Table of surface energy and work function for films with (110) faces

This table collects the calculated surface energy and work function of 8 films with (110) faces. All values come from r2SCAN calculations carried out in VASP.

<table>
<tr><th>crystal</th><th>crystal structure</th><th>film</th><th>surface energy (J/m²)</th><th>work function (eV)</th></tr>
<tr><td>V2RuMo(110)</td><td>Heusler</td><td>8.5 Å</td><td>3.029</td><td>4.701</td></tr>
<tr><td>TaNbRu2(110)</td><td>P4/mmm</td><td>8.6 Å</td><td>2.546</td><td>4.690</td></tr>
<tr><td>Ta4WMo5(110)</td><td>P4/mmm</td><td>4.5 Å</td><td>2.996</td><td>4.564</td></tr>
<tr><td>InAu3Sb2(110)</td><td>I4/mmm</td><td>5.6 Å</td><td>0.494</td><td>4.507</td></tr>
<tr><td>Ru(110)</td><td>fcc</td><td>16.0 Å</td><td>2.911</td><td>4.362</td></tr>
<tr><td>TiNbCu2(110)</td><td>P4mm</td><td>4.4 Å</td><td>1.980</td><td>4.206</td></tr>
<tr><td>Sc5NiAg4(110)</td><td>P4/mmm</td><td>4.6 Å</td><td>1.191</td><td>3.414</td></tr>
<tr><td>CaCdAu2(110)</td><td>Heusler</td><td>4.9 Å</td><td>0.635</td><td>3.261</td></tr>
</table>

There is a general tendency for a higher surface energy to be accompanied by a larger work function. TiNbCu2(110) is an exception: its surface energy is higher than that of InAu3Sb2(110) (1.980 J/m² against 0.494 J/m²), yet its work function is smaller (4.206 eV against 4.507 eV).